### Density of states near the Fermi level and degree of spin polarisation near the Fermi level of crystals of four elements

Calculations with r2SCAN in the unnamed plane-wave code give the density of states near the Fermi level and degree of spin polarisation near the Fermi level of the 18 crystals of four elements listed in the table below. Before these calculations were made, the structures were relaxed with PBEsol, a different method.

| crystal | structure | DOS within 0.2 eV of the Fermi level (states/eV per atom) | degree of spin polarisation (%) |
|---|---|---|---|
| FeCu2SnSe4 | I-42m | 0.138 | 0.0 |
| Ce2AlFeO6 | Fm-3m | 0.745 | 1.9 |
| In2Co3Pd3Bi2 | Pmm2 | 0.565 | 16.6 |
| Mn2ZnCoGe2 | P-6m2 | 0.524 | 18.9 |
| SrHfFe2O6 | R32 | 0.369 | 24.6 |
| Sr2TiFeO6 | P4/mmm | 0.090 | 24.8 |
| SrCdRuO4 | I4mm | 0.222 | 35.3 |
| In2Co3Cu3Bi2 | Pmm2 | 0.417 | 35.7 |
| VTl2CS | P-6m2 | 0.167 | 43.1 |
| Cd2Co3Ni3N2 | P-4m2 | 0.469 | 54.3 |
| Fe4CoNiPt2 | Cm | 0.681 | 59.7 |
| FeCo3Ni3Pt | P-4m2 | 0.770 | 62.5 |
| Ba2ZnCoS4 | P4/mmm | 0.314 | 66.9 |
| CoHgPb2O4 | P4/mmm | 0.434 | 68.5 |
| SrRu2PbO6 | I-42m | 0.272 | 75.3 |
| PrBi2IO4 | P4/mmm | 0.120 | 83.9 |
| Sr2HfRuO6 | I4/m | 0.268 | 100.0 |
| Y2MnCrO6 | P-6m2 | 0.130 | 100.0 |

For SrHfFe2O6 the degree of spin polarisation near the Fermi level is 24.6 %, for Sr2TiFeO6 it is 24.8 %, hardly different. The density of states near the Fermi level of the two, 0.369 states/eV per atom and 0.090 states/eV per atom, differs clearly. One looks in vain here for a clear link between the degree of spin polarisation near the Fermi level and the density of states near the Fermi level. Averaged over the 6 crystals that contain iron, the degree of spin polarisation near the Fermi level comes to 28.9 %, compared with 58.2 % for the rest.

These calculations do not tell us whether every crystal listed can be made. Some of them have so far existed only on paper.